I ran PET-OMat-S calculations in UPET for 7 crystals of space group P4/mmm, and the table gives the resulting maximum zone-centre phonon frequency without LO shift, minimum optical phonon frequency, mean nearest-neighbour distance and density.

\begin{tabular}{lrrrr}
\hline
crystal & max. phonon at Γ, no LO shift (cm⁻¹) & min. optical phonon at Γ (cm⁻¹) & mean nearest-neighbour distance (Å) & density (g/cm³) \\
\hline
GaTlAs2 & 132.4 & -156.9 & 2.9196 & 7.76 \\
Cs2GePbBr6 & 146.5 & -124.0 & 3.0882 & 4.30 \\
MnGa2Cu & 235.7 & 96.5 & 2.6331 & 7.91 \\
Zn3SnS4 & 281.9 & -120.3 & 2.5084 & 4.88 \\
ScGaN2 & 536.8 & 93.5 & 2.2065 & 5.47 \\
WGeO4 & 583.0 & -171.2 & 2.1381 & 8.74 \\
GaPb2BiO6 & 683.0 & -117.7 & 2.1720 & 9.28 \\
\hline
\end{tabular}

The density ranges from 4.30 g/cm³ for Cs2GePbBr6 to 9.28 g/cm³ for GaPb2BiO6. Crystals with a higher density tend to have a smaller mean nearest-neighbour distance, although the trend is not strict. This does not hold for GaTlAs2 and Zn3SnS4. Although the density of GaTlAs2 is higher (7.76 g/cm³ compared with 4.88 g/cm³), its mean nearest-neighbour distance is larger (2.9196 Å compared with 2.5084 Å).

For clarity, a negative value in the frequency column should be read as an imaginary frequency, which means the structure is not stable as given.